Survey of band gaps across crystals that contain silicon

The table below gives the band gaps of 10 crystals that contain silicon, calculated with r2SCAN in VASP. Prior to these calculations, all structures had been relaxed using PBEsol. Unlike the other columns, the mean atomic mass is taken from the formula rather than from the calculations.

```
crystal,mean atomic mass (u),band gap (eV)
TaNbSi2 (R-3m),82.5,0.00
Pd2Si (Pnnm),80.3,0.00
Si7Sn9 (Cmm2),79.1,0.29
Si6GeSn5 (Cm),69.6,0.35
WMoSi4 (Cmme),65.4,0.00
NiRuSi4 (P4/mmm),45.4,0.00
HfSi2N4 (Cc),41.5,2.34
HfSiGe2O8 (C2/m),40.0,3.07
Si7Ge (R3m),33.7,0.73
YNbSi2O8 (I-4),30.5,3.17
```

The mean atomic mass and the band gap broadly move in opposite directions: entries whose mean atomic mass is higher mostly have a band gap that is smaller. One departure from the trend involves Si7Sn9 and NiRuSi4. The mean atomic mass is 79.1 u for Si7Sn9 and 45.4 u for NiRuSi4, whereas the band gap is 0.29 eV and 0.00 eV respectively, so the band gap of Si7Sn9 is larger despite its higher mean atomic mass.